Each row below is one of 8 crystals of space group R-3m that contain sulfur, with its band gap and volume per atom as calculated by SIESTA using optB88-vdW.

```
crystal  band gap (eV)  volume per atom (Å³)
RbLuS2           2.160                 26.22
MnBi2S4          0.861                 24.07
GeSb2S4          0.000                 23.39
In2S3            0.349                 23.30
LiBiS2           1.370                 21.99
Cd2SeS           0.000                 21.97
TaS2             0.000                 19.97
NaTiS2           0.000                 18.32
```

With a volume per atom of 21.99 Å³ for LiBiS2 and 21.97 Å³ for Cd2SeS, the two are almost equal in volume per atom. Their band gap values, 1.370 eV and 0.000 eV, are not. As a rule of thumb for this set, the larger the volume per atom, the larger the band gap, with some exceptions. One exception is GeSb2S4. Its volume per atom is larger than that of LiBiS2 (23.39 Å³ against 21.99 Å³), yet its band gap is smaller (0.000 eV against 1.370 eV).